**Calculated change in volume per atom and distance to the site's neighbours of point defects in crystals that contain silicon**

In this example we look at 12 point defects in crystals that contain silicon. For each of them the table gives the change in volume per atom and distance to the site's neighbours, all calculated with CHGNet 0.3.0 using the chgnet package.

| crystal | crystal structure | defect | change in volume (%) | mean distance to neighbours (Å) |
|---|---|---|---|---|
| Si5Ge | C2/m | 5% As | 0.210 | 2.4208 |
| SiGeO4 | Cmmm | 25% Sb | 6.341 | 1.9823 |
| SiGe2Sn | P3m1 | 25% In | −0.154 | 2.6807 |
| Y2Si2O7 | P2_1/m | Ba-doped, cell of 44 atoms | 1.607 | 2.7156 |
| Si | diamond | 1.85% C | −1.735 | 2.0210 |
| Si3Ge3N8 | Pm | 8.33% Al | 0.010 | 1.8579 |
| Si5Sn | C2/m | Sb-doped, cell of 36 atoms | 0.154 | 2.6318 |
| SiO2 | rutile | 6.25% Na | 2.964 | 2.0495 |
| MoSiGe | I4mm | 11.1% Cu | −0.596 | 2.6770 |
| Si3Ge | P2/m | Al-doped, cell of 32 atoms | 0.710 | 2.4987 |
| Si9Sn | I-4m2 | Bi-doped, cell of 50 atoms | 0.702 | 2.7483 |
| HfNi2Si2 | I4/mmm | W-doped, cell of 45 atoms | −0.909 | 2.9461 |

Of all the crystals listed, SiGeO4 with 25% Sb has the largest change in volume per atom (6.341 %) and Si with 1.85% C the smallest (−1.735 %). Knowing the change in volume per atom of a crystal in this table does not tell us much about its distance to the site's neighbours, since the two show no clear relation here.